### Change in volume per atom and distance to the site's neighbours in point defects in crystals that contain germanium

This table covers 9 point defects in crystals that contain germanium. Its columns hold the change in volume per atom and distance to the site's neighbours, which we obtain from PBEsol calculations in VASP 6.6.1.

| crystal | crystal structure | defect | change in volume (%) | mean distance to neighbours (Å) |
|---|---|---|---|---|
| La3CuGeSe7 | P6_3 | P-doped, cell of 24 atoms | -1.281 | 2.226 |
| Ge3N4 | P6_3/m | Ce-doped, cell of 28 atoms | 4.830 | 2.140 |
| Si2GeC | P-4m2 | 25% Bi | 3.780 | 2.640 |
| Si2Ge | P-3m1 | Bi-doped, +1% biaxial strain in the (0001) plane, cell of 24 atoms | 0.974 | 2.660 |
| PtGe2 | Pnnm | Bi-doped, cell of 24 atoms | 3.351 | 2.744 |
| GeSn3Te4 | Cm | 25% As, +1.2% biaxial strain in the (10-10) plane | -5.040 | 3.080 |
| Ti3Co3SiGe2 | P-6 | Al-doped, cell of 27 atoms | 0.243 | 2.490 |
| Ni4Pd3SiGe4 | I4mm | Co-doped, cell of 24 atoms | -1.530 | 2.615 |
| Mg2GeSnN4 | Pc | 12.5% Cu | -0.665 | 2.059 |

Knowing the distance to the site's neighbours of a crystal in this table tells us little about its change in volume per atom. The distance to the site's neighbours hardly separates Si2GeC with 25% Bi (2.640 Å) from Co-doped Ni4Pd3SiGe4 (2.615 Å), but the change in volume per atom does, with 3.780 % against -1.530 %. The change in volume per atom ranges from -5.040 % for GeSn3Te4 with 25% As to 4.830 % for Ce-doped Ge3N4.